The table gives mean nearest-neighbour distance, minimum optical phonon frequency and minimum direct gap for 7 crystals that contain aluminium, calculated with SCAN in VASP.

```
crystal	structure	mean nearest-neighbour distance (Å)	min. optical phonon at Γ (cm⁻¹)	minimum direct gap (eV)
BaAlSiH	P3m1	2.14	141.57	1.4
AlAs	wurtzite	2.45	79.53	2.2
CaZrAl2O6	P4/mmm	1.96	-240.70	2.8
InAlN2	P4/mmm	2.20	-84.30	3.0
ZrAl2PbO6	P4/mmm	1.98	-249.24	3.1
MgZrAl2O6	P4/mmm	1.95	-243.66	3.1
YAlO3	P3m1	1.95	149.45	3.8
```

YAlO3 has the largest minimum direct gap in the table, at 3.8 eV, and BaAlSiH the smallest, at 1.4 eV. As a rule, though with exceptions, a crystal with a larger minimum direct gap here has a smaller mean nearest-neighbour distance. AlAs goes against this. Its minimum direct gap is larger than that of BaAlSiH (2.2 eV against 1.4 eV), yet its mean nearest-neighbour distance is larger (2.45 Å against 2.14 Å). Mean minimum direct gap: 3.2 eV for the 4 crystals that contain oxygen, 2.2 eV for the rest. The table lists imaginary frequencies as negative values. Where one appears, the structure is not stable in this form.